### Calculated elastic constant C33, density, shear modulus and Poisson's ratio of crystals that contain nitrogen

The following table lists 15 crystals that contain nitrogen together with their elastic constant C33, density, shear modulus and Poisson's ratio, values that were obtained from MACE-MPA-0 calculations carried out in MACE.

| crystal | structure | C33 (GPa) | density (g/cm³) | shear modulus (GPa) | Poisson's ratio |
|---|---|---|---|---|---|
| Ta2WN3 | P-62m | 498.33 | 14.8 | 76 | 0.40 |
| TiMoCN | P3m1 | 551.37 | 6.9 | 116 | 0.34 |
| Ga5As2P2N | R3m | 151.23 | 4.8 | 30 | 0.33 |
| GaIn3As2N2 | P3m1 | 134.76 | 5.9 | 31 | 0.32 |
| Ga5AsP3N | R3m | 157.66 | 4.5 | 34 | 0.31 |
| MgZr2N3Cl | P4/mmm | 398.90 | 4.9 | 70 | 0.30 |
| HfTiCrN3 | P3m1 | 415.07 | 9.1 | 116 | 0.30 |
| Ga2In3N5 | R-3m | 346.08 | 7.9 | 88 | 0.29 |
| WMo3N4 | P-3m1 | 900.43 | 11.0 | 217 | 0.29 |
| Zr2NbCN2 | I4mm | 515.13 | 7.2 | 135 | 0.28 |
| ZrNbCN | P4/nmm | 472.91 | 7.4 | 150 | 0.28 |
| ZrVN2 | P-6m2 | 447.53 | 6.8 | 117 | 0.27 |
| Li5MoAs2N | P4/mmm | 212.87 | 3.9 | 36 | 0.25 |
| Sc2InN3 | P-3m1 | 282.59 | 5.7 | 108 | 0.24 |
| YMgNO | P4/mmm | 394.15 | 4.7 | 114 | 0.20 |

The highest density in the table is found for Ta2WN3, namely 14.8 g/cm³, and the lowest for Li5MoAs2N, namely 3.9 g/cm³. Looking across the table, the elastic constant C33 is mostly higher where the density is higher, even if this does not hold for every pair of crystals. An exception can be seen in GaIn3As2N2 compared with YMgNO, since GaIn3As2N2 has a higher density (5.9 g/cm³ as opposed to 4.7 g/cm³) but a lower elastic constant C33 (134.76 GPa as opposed to 394.15 GPa). Averaging the density separately gives 4.8 g/cm³ for the 4 crystals that contain arsenic and 7.9 g/cm³ for the rest of the table.

Calculations like these leave open whether all of the crystals can be produced, and a number of them have so far existed only on paper.